# Summary of volume per atom and density for crystals of space group P3m1

The following table contains calculated values of the volume per atom and density for 14 crystals of space group P3m1. The calculations were performed in SIESTA 5.4.2 with WC. It should be kept in mind that the mean atomic mass follows from the composition and was not calculated.

| crystal | mean atomic mass (u) | volume per atom (Å³) | density (g/cm³) |
|---|---|---|---|
| GaAlN2 | 31.2 | 11.04 | 4.7 |
| TaSi5C6 | 32.8 | 11.12 | 4.9 |
| Si3Ge | 39.2 | 21.01 | 3.1 |
| InCuNF | 52.8 | 15.25 | 5.8 |
| NbMo7N8 | 54.8 | 10.05 | 9.0 |
| ZrRuMo4N6 | 55.0 | 10.24 | 8.9 |
| Ga2AsP | 61.3 | 21.76 | 4.7 |
| GeSnC | 67.8 | 18.53 | 6.1 |
| LiAlTe2 | 72.3 | 26.64 | 4.5 |
| YAuS2 | 87.5 | 23.57 | 6.2 |
| Cu7Ag2Sn2Bi | 92.2 | 15.61 | 9.8 |
| Si2SnPb | 95.5 | 28.66 | 5.5 |
| In2NiAg2Au | 116.8 | 17.31 | 11.2 |
| CdHg2Te3 | 149.4 | 35.33 | 7.0 |

The largest volume per atom in the table belongs to CdHg2Te3 (35.33 Å³). The smallest belongs to NbMo7N8 (10.05 Å³). As a rule, though not without exceptions, the crystals with the higher mean atomic mass are also those with the larger volume per atom.

One exception is Cu7Ag2Sn2Bi, compared with Ga2AsP. Although the mean atomic mass of Cu7Ag2Sn2Bi is higher (92.2 u against 61.3 u), its volume per atom (15.61 Å³) is smaller than that of Ga2AsP (21.76 Å³). Averaged over the 4 crystals that contain nitrogen, the volume per atom is 11.64 Å³. For the others, the average is 21.95 Å³.